Point defects in crystals that contain calcium: calculated distance to the site's neighbours, change in volume per atom and density of states near the Fermi level

For 8 point defects in crystals that contain calcium we collect here the distance to the site's neighbours, change in volume per atom and density of states near the Fermi level, obtained from calculations with PBEsol in GPAW 26.7.0.

```
crystal      crystal structure                                         defect  mean distance to neighbours (Å)  change in volume (%)  DOS within 0.4 eV of the Fermi level (states/eV per atom)
CaCu5                   P6/mmm                     Zr-doped, cell of 36 atoms                           3.0467                -1.415                                                      0.443
CaTi2S4                   P2/m                                         25% Pb                           2.7371                 7.356                                                      0.417
CaAl2Si2                 P-3m1                     In-doped, cell of 30 atoms                           2.6899                 1.897                                                      0.209
CaLi2ZrAs4                P4mm                                       12.5% Mg                           2.6891                 0.942                                                      0.249
Ca2P                      R-3m  25% O, −1% biaxial strain in the (0001) plane                           2.5642                -5.470                                                      0.509
CaBe2Ge2                P4/nmm                     In-doped, cell of 30 atoms                           2.5103                 1.660                                                      0.182
CaCd3O4                 P4/mmm                                       16.7% Sb                           2.3663                 4.678                                                      0.118
Ca3Hf3Sn2C2              P-4m2                                       16.7% Ta                           2.2618                -1.389                                                      0.483
```

In this set, no crystal exceeds Zr-doped CaCu5 in distance to the site's neighbours (3.0467 Å), and none falls below Ca3Hf3Sn2C2 with 16.7% Ta (2.2618 Å). The distance to the site's neighbours does not follow the density of states near the Fermi level in any recognisable way across this set.